Calculated mean nearest-neighbour distance and maximum atomic spin moment for films with (110) faces

Here are 15 films with (110) faces with their mean nearest-neighbour distance and maximum atomic spin moment. The values come from PBE calculations run in VASP 6.6.1.

| crystal | crystal structure | film | mean nearest-neighbour distance (Å) | max. spin moment of an atom (μB) |
|---|---|---|---|---|
| Fe2NiRu(110) | P4/mmm | 4.2 Å | 2.45 | 2.97 |
| Co2PdPt(110) | Pmmm | 6.5 Å | 2.59 | 2.02 |
| Ni3Pd2(110) | I4/mmm | 3.8 Å | 2.41 | 0.83 |
| MnNi(110) | P4/mmm | 10.4 Å | 2.48 | 3.74 |
| MnCo2Pd(110) | P4mm | 5.8 Å | 2.46 | 3.96 |
| NbCrO4(110) | I4_1md | 7.0 Å | 1.91 | 2.73 |
| FeSbO4(110) | I4_1md | 7.1 Å | 1.92 | 2.60 |
| Al3Co5Pt2(110) | – | 10 Å, Pt at the surface | 2.46 | 1.47 |
| Fe3Ru2(110) | – | 10 Å, Ru at the surface | 2.45 | 2.44 |
| TiCo(110) | CsCl type | 8.4 Å | 2.48 | 0.63 |
| MnCo3(110) | Pmmm | 6.1 Å | 2.44 | 3.63 |
| Al2Fe3Ni5(110) | – | 9 Å, Al at the surface | 2.50 | 2.61 |
| FeNi(110) | P4mm | 3.5 Å | 2.42 | 2.93 |
| Gd2YCu3(110) | – | 7 Å, Gd at the surface | 2.93 | 6.85 |
| Al2CoAg(110) | P4/mmm | 6.1 Å | 2.55 | 0.66 |

The maximum atomic spin moment runs from 0.63 μB for TiCo(110) up to 6.85 μB for Gd2YCu3(110). Within this table, knowing the maximum atomic spin moment doesn't help much in guessing the mean nearest-neighbour distance. With maximum atomic spin moment values of 2.60 μB and 2.61 μB, FeSbO4(110) and Al2Fe3Ni5(110) are almost level. Their mean nearest-neighbour distance is not, at 1.92 Å for FeSbO4(110) and 2.50 Å for Al2Fe3Ni5(110). Mean maximum atomic spin moment: 3.78 μB for the 3 crystals that contain manganese, 2.40 μB for all others.